Each row is one of 7 films with (11-20) faces. The columns hold the maximum atomic spin moment, density of states near the Fermi level and surface energy. We calculated them in Quantum ESPRESSO 7.5 with PBE.

```
crystal	crystal structure	film	max. spin moment of an atom (μB)	DOS within 0.2 eV of the Fermi level (states/eV per atom)	surface energy (J/m²)
NiPt(11-20)	WC type	6.8 Å	0.92	1.55	1.9
NiAg(11-20)	WC type	9.6 Å	0.51	1.16	1.0
Co2Rh(11-20)	CdI2 type	5.2 Å	2.01	1.14	2.2
AlCoCu(11-20)	P3m1	5.3 Å	1.59	0.91	1.5
CrNiTe2(11-20)	P-3m1	8.0 Å	3.06	0.77	0.5
Mn2BiSb(11-20)	P-6m2	4.2 Å	3.45	0.69	0.6
NaFeO2(11-20)	R-3m	4.6 Å	2.88	0.39	0.7
```

The maximum atomic spin moment and the density of states near the Fermi level mostly move in opposite directions here. Where the maximum atomic spin moment is larger, the density of states near the Fermi level is usually lower. Take NiPt(11-20) and NiAg(11-20). The maximum atomic spin moment of NiPt(11-20) is larger, 0.92 μB against 0.51 μB. But its density of states near the Fermi level is higher, 1.55 states/eV per atom against 1.16 states/eV per atom. The maximum atomic spin moment spans a range from 0.51 μB for NiAg(11-20) to 3.45 μB for Mn2BiSb(11-20).